We report the formation energy, mean nearest-neighbour distance and lattice parameter b of 6 crystals of space group P2/m, calculated at the PET-OMAD-S+D3(BJ) level with UPET.

| crystal | formation energy (eV/atom) | mean nearest-neighbour distance (Å) | b (Å) |
|---|---|---|---|
| ZrTiN2Cl2 | -1.8477 | 2.2048 | 3.45 |
| Y2ScAlN4 | -1.7628 | 2.2269 | 3.21 |
| Y2ScGaN4 | -1.5370 | 2.2335 | 3.23 |
| Y2ScInN4 | -1.5178 | 2.3081 | 3.32 |
| Al4Se3S3 | -0.9578 | 2.3840 | 3.53 |
| LiGaSeS | -0.9166 | 2.5137 | 3.57 |

A larger mean nearest-neighbour distance is, for the most part, accompanied by a larger lattice parameter b. Y2ScGaN4 and ZrTiN2Cl2 run counter to this tendency. The mean nearest-neighbour distance of Y2ScGaN4 (2.2335 Å) exceeds that of ZrTiN2Cl2 (2.2048 Å), whereas the lattice parameter b of Y2ScGaN4 (3.23 Å) is smaller than that of ZrTiN2Cl2 (3.45 Å).